**Calculated surface energy, density of states near the Fermi level and net spin moment per atom of films that contain vanadium**

For 15 films that contain vanadium we calculated the surface energy, density of states near the Fermi level and net spin moment per atom with PBE in VASP 6.6.1. The values are set out in the following table.

```json
[
  {"crystal": "VMnO4(100)", "crystal structure": "Cmmm", "film": "6.4 Å", "surface energy (J/m²)": 0.4, "DOS within 0.2 eV of the Fermi level (states/eV per atom)": 0.3, "net moment per atom (μB)": 0.7},
  {"crystal": "TiVO4(100)", "crystal structure": "P-42_1m", "film": "4.6 Å", "surface energy (J/m²)": 0.6, "DOS within 0.2 eV of the Fermi level (states/eV per atom)": 0.4, "net moment per atom (μB)": 0.2},
  {"crystal": "Sr2VO4(001)", "crystal structure": "I4/mmm", "film": "19.1 Å", "surface energy (J/m²)": 0.6, "DOS within 0.2 eV of the Fermi level (states/eV per atom)": 0.4, "net moment per atom (μB)": 0.1},
  {"crystal": "VWO4(100)", "crystal structure": "Cmmm", "film": "13.3 Å", "surface energy (J/m²)": 0.8, "DOS within 0.2 eV of the Fermi level (states/eV per atom)": 0.4, "net moment per atom (μB)": 0.3},
  {"crystal": "VO2(100)", "crystal structure": "rutile", "film": "6.9 Å", "surface energy (J/m²)": 0.5, "DOS within 0.2 eV of the Fermi level (states/eV per atom)": 0.4, "net moment per atom (μB)": 0.3},
  {"crystal": "VTeO(100)", "crystal structure": "Cmmm", "film": "6.4 Å", "surface energy (J/m²)": 0.1, "DOS within 0.2 eV of the Fermi level (states/eV per atom)": 0.4, "net moment per atom (μB)": 0.3},
  {"crystal": "TaVSe4(100)", "crystal structure": "Cmmm", "film": "8.7 Å", "surface energy (J/m²)": 0.2, "DOS within 0.2 eV of the Fermi level (states/eV per atom)": 0.5, "net moment per atom (μB)": 0.3},
  {"crystal": "VCr2Te4(001)", "crystal structure": "C2/m", "film": "18.4 Å", "surface energy (J/m²)": 0.8, "DOS within 0.2 eV of the Fermi level (states/eV per atom)": 0.5, "net moment per atom (μB)": 1.3},
  {"crystal": "TiVGe4(110)", "crystal structure": "F222", "film": "8.6 Å", "surface energy (J/m²)": 1.5, "DOS within 0.2 eV of the Fermi level (states/eV per atom)": 0.6, "net moment per atom (μB)": 0.2},
  {"crystal": "VFeCoSi(110)", "crystal structure": "F-43m", "film": "6.0 Å", "surface energy (J/m²)": 2.2, "DOS within 0.2 eV of the Fermi level (states/eV per atom)": 0.8, "net moment per atom (μB)": 0.2},
  {"crystal": "VAu4(110)", "crystal structure": "I4/m", "film": "9.2 Å", "surface energy (J/m²)": 1.0, "DOS within 0.2 eV of the Fermi level (states/eV per atom)": 0.9, "net moment per atom (μB)": 0.5},
  {"crystal": "VCrPt4(100)", "crystal structure": "C2/m", "film": "8.4 Å", "surface energy (J/m²)": 2.0, "DOS within 0.2 eV of the Fermi level (states/eV per atom)": 0.9, "net moment per atom (μB)": 0.6},
  {"crystal": "VPt3(111)", "crystal structure": "Cu3Au type", "film": "4.5 Å", "surface energy (J/m²)": 1.6, "DOS within 0.2 eV of the Fermi level (states/eV per atom)": 1.0, "net moment per atom (μB)": 0.0},
  {"crystal": "VAlCoCu(110)", "crystal structure": "P4mm", "film": "3.9 Å", "surface energy (J/m²)": 1.8, "DOS within 0.2 eV of the Fermi level (states/eV per atom)": 1.1, "net moment per atom (μB)": 0.0},
  {"crystal": "VMnP(100)", "crystal structure": "P4/nmm", "film": "3.5 Å", "surface energy (J/m²)": 2.2, "DOS within 0.2 eV of the Fermi level (states/eV per atom)": 1.2, "net moment per atom (μB)": 1.0}
]
```

There is a general tendency for the density of states near the Fermi level to be higher where the surface energy is higher. TiVO4(100) and TaVSe4(100) are an exception: the surface energy of TiVO4(100) is higher (0.6 J/m² against 0.2 J/m²), but its density of states near the Fermi level of 0.4 states/eV per atom is lower than that of TaVSe4(100) (0.5 states/eV per atom).